In the following table, 10 crystals of two elements are compared by their density and volume per atom. These values come from calculations with PBE in the unnamed plane-wave code.

```
crystal              density (g/cm³)  volume per atom (Å³)
SiGe (P6_3mc)                    3.8                21.919
Ag3Sb (Pmmn)                     9.3                19.906
Al2Rh (P4/mmm)                   5.1                17.001
HfZn2 (cubic Laves)             10.4                16.538
Cu3Sb (Pmmn)                     8.6                15.166
IrMo (R-3m)                     15.9                15.047
NbCo2 (cubic Laves)              9.2                12.687
TaO2 (I4_1/a)                    9.9                11.879
NbN (P-62m)                      7.7                11.557
VH (rock salt)                   5.6                 7.666
```

Comparing the volume per atom with the density does not show a clear pattern in this table. The density of a crystal is its mean atomic mass divided by its volume per atom. With the mass in u and the volume in Å³, multiplying by 1.6605 gives the density in g/cm³. Among these crystals, the volume per atom is largest for SiGe (21.919 Å³) and smallest for VH (7.666 Å³). The density of Cu3Sb is 8.6 g/cm³ and that of IrMo is 15.9 g/cm³, a clear difference, even though their volume per atom is nearly the same (15.166 Å³ and 15.047 Å³). Volumes calculated with PBE tend to be slightly larger than measured, which makes the densities slightly too low.